Calculated band gap, effective hole mass and effective electron mass of crystals that contain arsenic

Listed below are 6 crystals that contain arsenic with their band gap, effective hole mass and effective electron mass. All values were computed with RPBE using SIESTA 5.4.2.

\begin{tabular}{lrrrr}
\hline
crystal & structure & band gap (eV) & hole mass (mₑ) & electron mass (mₑ) \\
\hline
Al6As5P & P31m & 1.839 & 0.3 & 0.19 \\
Al6AsP5 & P31m & 1.999 & 0.4 & 0.33 \\
Al3SbAsP & P3m1 & 0.625 & 0.2 & 0.16 \\
Al3Sb2As & Imm2 & 1.060 & 0.2 & 0.09 \\
Al8As5P3 & R3m & 1.472 & 0.3 & 0.36 \\
Al2AsP & R3m & 1.489 & 0.3 & 0.35 \\
\hline
\end{tabular}

The table shows a broad positive relation between effective hole mass and band gap: a larger effective hole mass usually accompanies a larger band gap.